**Table of Fermi velocities for crystals of two elements**

Listed below are 13 crystals of two elements together with their Fermi velocities, as obtained from calculations with PBEsol in FLEUR. Unlike the other columns, the mean atomic mass is derived from the formula alone and not from the calculations.

```
crystal,structure,mean atomic mass (u),mean Fermi velocity (×10⁵ m/s)
Pb3Sb,Pm,185.84,8.625
MgPb3,Cu3Au type,161.48,7.590
AlAu2,I4/mmm,140.31,11.592
CuAu,P4/mmm,130.26,10.629
YIn3,Cu3Au type,108.34,7.247
AlW,Imma,105.41,5.273
LiAu,CsCl type,101.95,11.098
TaC,NiAs type,96.48,4.713
Nb2Si,CdI2 type,71.30,5.721
TiNb,R-3m,70.39,4.066
VGa,Cmcm,60.33,2.895
FeCo3,Cu3Au type,58.16,2.927
CuO,rock salt,39.77,4.729
```

Crystals with a higher Fermi velocity tend to have a higher mean atomic mass as well, although the relation is not strict. A counterexample is provided by LiAu and MgPb3. The former has the higher Fermi velocity, 11.098 ×10⁵ m/s as opposed to 7.590 ×10⁵ m/s, but the lower mean atomic mass, 101.95 u as opposed to 161.48 u.